Results for crystals of three elements: mean nearest-neighbour distance and minimum direct gap

For 7 crystals of three elements, the mean nearest-neighbour distance and minimum direct gap were calculated with PBEsol+D3(BJ), using Quantum ESPRESSO 7.5, and the results are collected in the table.

| crystal | mean nearest-neighbour distance (Å) | minimum direct gap (eV) |
|---|---|---|
| KSbF6 (P4_2/mcm) | 1.99 | 5.009 |
| SiC2N4 (Pn-3m) | 1.27 | 4.231 |
| CaLiH3 (cubic perovskite) | 1.90 | 2.174 |
| Mg4Te3Se (Pmm2) | 2.65 | 2.082 |
| GaAlP2 (P3m1) | 2.34 | 1.658 |
| Zn4Te3Se (Pmm2) | 2.51 | 1.107 |
| K3ClO (Pm-3m) | 2.71 | 1.065 |

Crystals with a larger mean nearest-neighbour distance tend to have a smaller minimum direct gap. Compare KSbF6 with SiC2N4: although KSbF6 has the larger mean nearest-neighbour distance, 1.99 Å as opposed to 1.27 Å, its minimum direct gap (5.009 eV) is larger than that of SiC2N4 (4.231 eV).